A table of substitution energy and maximum atomic spin moment for zinc-doped crystals

The table lists the substitution energy and maximum atomic spin moment of 8 zinc-doped crystals, which I calculated with PBE in GPAW 26.7.0.

| crystal | crystal structure | defect | substitution energy (eV) | max. spin moment of an atom (μB) |
|---|---|---|---|---|
| AlInS3 | R32 | Zn-doped, cell of 30 atoms | 1.08 | 0.069 |
| AlIn3O6 | R3 | Zn-doped, cell of 40 atoms | 5.57 | 0.081 |
| AlBO3 | R-3c | Zn-doped, cell of 40 atoms | 6.29 | 0.124 |
| TaCo2 | cubic Laves | Zn-doped, cell of 24 atoms | 0.35 | 0.200 |
| HfMnBe24 | C2/m | Zn-doped, cell of 26 atoms | 0.39 | 2.340 |
| FeCo | CsCl type | Zn-doped, cell of 32 atoms | 0.50 | 2.777 |
| Fe9Co7 | Pm-3m | Zn-doped, cell of 32 atoms | 0.47 | 2.789 |
| MnTe | NiAs type | Zn-doped, −3% biaxial strain in the (0001) plane, cell of 36 atoms | 0.18 | 3.865 |

The maximum atomic spin moment ranges from 0.069 μB for Zn-doped AlInS3 to 3.865 μB for Zn-doped MnTe. Most crystals with a higher substitution energy have a smaller maximum atomic spin moment. An exception to this tendency: Zn-doped AlBO3 has a substitution energy of 6.29 eV, above the 1.08 eV of Zn-doped AlInS3, but its maximum atomic spin moment (0.124 μB) is larger than that of Zn-doped AlInS3 (0.069 μB). I find a further exception in Zn-doped TaCo2 and Zn-doped FeCo. For Zn-doped TaCo2 I get a substitution energy of 0.35 eV and a maximum atomic spin moment of 0.200 μB, whereas Zn-doped FeCo, with the higher substitution energy of 0.50 eV, has a maximum atomic spin moment of 2.777 μB, which is larger. The 3 crystals that contain aluminium have a mean maximum atomic spin moment of 0.091 μB, the others one of 2.394 μB. The defects are neutral, and their energies refer to atoms exchanged with the pure elements.